We consider 9 crystals of space group P3m1 that contain arsenic. Their lattice parameter a and formation energy were calculated at the optB88-vdW level with SIESTA 5.4.2 and are listed in the table.

<table>
<tr><th>crystal</th><th>a (Å)</th><th>formation energy (eV/atom)</th></tr>
<tr><td>AlGaInAs3</td><td>4.1706</td><td>-0.37</td></tr>
<tr><td>GaInAs2</td><td>4.2211</td><td>-0.26</td></tr>
<tr><td>In2AsP</td><td>4.3037</td><td>-0.22</td></tr>
<tr><td>Pb2SbAsTe5</td><td>4.4489</td><td>-0.21</td></tr>
<tr><td>In4SbAs3</td><td>4.4608</td><td>-0.19</td></tr>
<tr><td>Sn2SbAsTe5</td><td>4.4111</td><td>-0.18</td></tr>
<tr><td>Mn2AsBr</td><td>3.9769</td><td>-0.17</td></tr>
<tr><td>In4SbAs2P</td><td>4.4200</td><td>-0.17</td></tr>
<tr><td>Ge2SbAsTe5</td><td>4.2956</td><td>-0.08</td></tr>
</table>

Sorting the crystals by lattice parameter a does not bring any clear order into their formation energies. A similar lattice parameter a does not imply a similar formation energy, as In2AsP and Ge2SbAsTe5 show: 4.3037 Å and 4.2956 Å in lattice parameter a, but -0.22 eV/atom and -0.08 eV/atom in formation energy. Of all entries, In4SbAs3 shows the largest lattice parameter a and Mn2AsBr the smallest, at 4.4608 Å and 3.9769 Å respectively.